**Calculated maximum zone-centre phonon frequency without LO shift, density of states near the Fermi level and formation energy of crystals of the CsCl type**

This table gives calculated values of maximum zone-centre phonon frequency without LO shift, density of states near the Fermi level and formation energy for 8 crystals of the CsCl type. The calculations were done with AM05 in VASP.

```
crystal  max. phonon at Γ, no LO shift (cm⁻¹)  DOS within 0.2 eV of the Fermi level (states/eV per atom)  formation energy (eV/atom)
MnNi                                   259.50                                                      0.776                      0.0475
AlRu                                   328.96                                                      0.772                     -0.6160
NbMo                                   260.60                                                      0.566                     -0.1272
AlNi                                   309.37                                                      0.411                     -0.6833
MgCu                                   244.33                                                      0.297                     -0.0451
CuAg                                   200.86                                                      0.285                      0.1099
CdCu                                   170.69                                                      0.257                      0.0489
ZnCu                                   212.01                                                      0.245                     -0.1016
```

The maximum zone-centre phonon frequency without LO shift ranges from 170.69 cm⁻¹ for CdCu up to 328.96 cm⁻¹ for AlRu. Broadly speaking, where the maximum zone-centre phonon frequency without LO shift is higher, the formation energy is lower. Not every pair follows this. The formation energy of MnNi (0.0475 eV/atom) is higher than that of ZnCu (-0.1016 eV/atom), even though MnNi has a higher maximum zone-centre phonon frequency without LO shift, 259.50 cm⁻¹ against 212.01 cm⁻¹. Averaged over the 4 crystals that contain copper, the maximum zone-centre phonon frequency without LO shift is 206.97 cm⁻¹, compared with 289.61 cm⁻¹ for the remaining crystals.